# Point defects in crystals that contain iron: calculated distance to the site's neighbours, density of states near the Fermi level and maximum atomic spin moment

For 16 point defects in crystals that contain iron, the distance to the site's neighbours, density of states near the Fermi level and maximum atomic spin moment were calculated with PBEsol using VASP 6.6.1, and the results are collected in the table below.

| crystal | crystal structure | defect | mean distance to neighbours (Å) | DOS within 0.4 eV of the Fermi level (states/eV per atom) | max. spin moment of an atom (μB) |
|---|---|---|---|---|---|
| Fe3Sn | P6_3/mmc | Ni-doped, cell of 24 atoms | 2.64 | 0.81 | 2.248 |
| FeNiPt | P3m1 | 11.1% Ga | 2.63 | 0.97 | 2.742 |
| Fe3Pt | Cu3Au type | 4.17% Mn | 2.62 | 1.22 | 2.938 |
| FeCoNiPt | Pmmm | 25% Al | 2.61 | 0.86 | 2.818 |
| Fe3Co2Ni7 | Pmm2 | 7.14% Pt | 2.53 | 0.84 | 2.825 |
| ScFe2 | P6_3/mmc | 12.5% Cu | 2.49 | 1.01 | 1.498 |
| Fe9Co7 | Pm-3m | 5.56% Ru | 2.48 | 0.76 | 2.709 |
| FeSe | NiAs type | 12.5% As | 2.44 | 1.04 | 1.628 |
| Fe7Co | Im-3m | Ni-doped, cell of 32 atoms | 2.44 | 0.88 | 2.372 |
| Mn3Fe4 | R-3m | 25% Co | 2.41 | 1.24 | 1.980 |
| Ca2MnFeSi2 | P-4m2 | Ni-doped, cell of 24 atoms | 2.34 | 0.69 | 2.058 |
| Li2Fe2AsP | P4mm | Cr-doped, cell of 24 atoms | 2.32 | 0.58 | 1.191 |
| FeB | Cmcm | 12.5% Cr | 2.14 | 0.75 | 1.382 |
| Fe2N | P-31m | 5.56% Al | 1.98 | 1.02 | 1.665 |
| LaFe2BiO6 | R3 | 12.5% Ti | 1.95 | 0.38 | 3.554 |
| Fe4N | Pm-3m | 25% O | 1.89 | 1.03 | 2.896 |

Of the crystals listed, Ni-doped Fe3Sn has the largest distance to the site's neighbours (2.64 Å) and Fe4N with 25% O the smallest (1.89 Å). Within this set, knowing the density of states near the Fermi level of a crystal says little about its distance to the site's neighbours. For ScFe2 with 12.5% Cu, the density of states near the Fermi level is 1.01 states/eV per atom and the distance to the site's neighbours 2.49 Å. For Fe4N with 25% O, the figures are 1.03 states/eV per atom and 1.89 Å, so a similar density of states near the Fermi level comes with a clearly different distance to the site's neighbours.